For this exercise we computed the maximum atomic spin moments of 9 crystals that contain manganese with HSE06, using VASP 6.6.1, and collected the results in the following table. Before these calculations, all structures were relaxed with a different method, LDA. The mean atomic mass in the table is not a result of the calculations, since it follows directly from the chemical formula.

| crystal | structure | max. spin moment of an atom (μB) | mean atomic mass (u) |
|---|---|---|---|
| MnTe | NiAs type | 3.885 | 91 |
| MnSe | I-4m2 | 4.326 | 67 |
| MnSe | NiAs type | 4.296 | 67 |
| MnSe | rock salt | 4.460 | 67 |
| TiMnPb2O6 | P4/mmm | 2.857 | 61 |
| HfTiMn2O6 | R3 | 4.462 | 43 |
| Sr2TiMnO6 | P4/mmm | 2.769 | 37 |
| Mn2P2O7 | C2/m | 4.597 | 26 |
| Li2MnO3 | C2/m | 2.872 | 19 |

The maximum atomic spin moment ranges from 2.769 μB for Sr2TiMnO6 up to 4.597 μB for Mn2P2O7. Knowing the mean atomic mass of a crystal here tells you little about its maximum atomic spin moment, since the two show no clear connection. The 3 crystals that contain selenium have a mean maximum atomic spin moment of 4.361 μB, while the others average 3.574 μB.